### Lattice parameter c, elastic constant C13 and density of states near the Fermi level of crystals of the CdI2 type

I calculated the lattice parameter c, elastic constant C13 and density of states near the Fermi level of 6 crystals of the CdI2 type with r2SCAN+D3(BJ). The program used was GPAW 26.7.0. The results are collected in the table.

| crystal | c (Å) | C13 (GPa) | DOS within 0.2 eV of the Fermi level (states/eV per atom) |
|---|---|---|---|
| PtSe2 | 5.170 | 31.4 | 0.2 |
| TaS2 | 5.901 | 12.0 | 0.5 |
| TiSe2 | 6.009 | 14.7 | 0.2 |
| TiTe2 | 6.520 | 16.4 | 0.4 |
| ZrTe2 | 6.678 | 10.6 | 0.2 |
| HfTe2 | 6.735 | 9.3 | 0.2 |

The columns for lattice parameter c and elastic constant C13 show a trend. The elastic constant C13 mostly decreases as the lattice parameter c increases. One exception can be seen when TiTe2 is compared with TaS2. TiTe2 has the larger lattice parameter c, 6.520 Å against 5.901 Å. But its elastic constant C13 is higher, 16.4 GPa against 12.0 GPa.